### Computed shear modulus, density of states near the Fermi level and lattice parameter c of selected crystals of space group R32 that contain tungsten

Listed below are the shear modulus, density of states near the Fermi level and lattice parameter c of 7 crystals of space group R32 that contain tungsten. All values were obtained from PBEsol calculations in VASP.

```
crystal,shear modulus (GPa),DOS within 0.2 eV of the Fermi level (states/eV per atom),c (Å)
Nb3W5,78.03,0.781,8.83
Ti3W5,49.00,1.098,8.83
Ta3Al2W3,100.96,0.841,8.72
Nb3Al2W3,99.25,0.926,8.71
W5Mo3,127.35,0.468,8.70
TaW2N3,208.73,0.441,8.60
Ti3Al2W3,69.70,1.116,8.54
```

With some exceptions, the crystals with a higher density of states near the Fermi level are those with a lower shear modulus. An exception is Ta3Al2W3: its density of states near the Fermi level is higher than that of Nb3W5 (0.841 states/eV per atom against 0.781 states/eV per atom), yet its shear modulus is higher (100.96 GPa against 78.03 GPa). Of the crystals in the table, TaW2N3 has the highest shear modulus (208.73 GPa) and Ti3W5 the lowest shear modulus (49.00 GPa).